**Table of volume per atom and density for crystals that contain chlorine**

The table below lists the volume per atom and density of 16 crystals that contain chlorine, as I calculated them with PET-OMAD-S in UPET 0.3.1. The mean atomic mass in the table is not a calculated result. It follows from the formula.

```
crystal              mean atomic mass (u)  volume per atom (Å³)  density (g/cm³)
Na5I2Cl3 (C2/m)                     47.51                  26.4              3.0
CsKAgSbCl6 (F-43m)                  61.43                  29.2              3.5
Rb2SnCl6 (Fm-3m)                    55.82                  28.6              3.2
CsCl (zinc blende)                  84.18                  56.8              2.5
Li4ClF3 (Pm-3m)                     15.03                  10.6              2.4
LiInCl4 (R-3m)                      43.93                  22.3              3.3
Sr4Cl7F (P-43m)                     51.47                  26.1              3.3
K2GeSnCl6 (Pm)                      48.22                  29.4              2.7
KAuCl4 (P2_1/c)                     62.98                  28.1              3.7
Rb2InAgCl6 (Fm-3m)                  60.63                  27.4              3.7
Tl2BrCl (P4/mmm)                   131.03                  33.5              6.5
K2TaCl6 (Fm-3m)                     52.43                  26.0              3.3
PbBrCl (P4/nmm)                    107.52                  28.6              6.2
Ca2CuCl2O2 (I4/mmm)                 35.23                  15.6              3.7
Li3ClO (Pm-3m)                      14.45                  11.3              2.1
ZnCl2 (Pna2_1)                      45.43                  25.6              2.9
```

No crystal here has a volume per atom above that of CsCl (56.8 Å³) or below that of Li4ClF3 (10.6 Å³). I find that a larger volume per atom usually goes with a higher mean atomic mass here. I note K2GeSnCl6 and KAuCl4 as one departure from the rule. The volume per atom of K2GeSnCl6 (29.4 Å³) is larger than that of KAuCl4 (28.1 Å³), and still its mean atomic mass, 48.22 u, is lower than 62.98 u. Averaged over the 3 crystals that contain lithium, the volume per atom is 14.7 Å³. For the rest it is 29.3 Å³.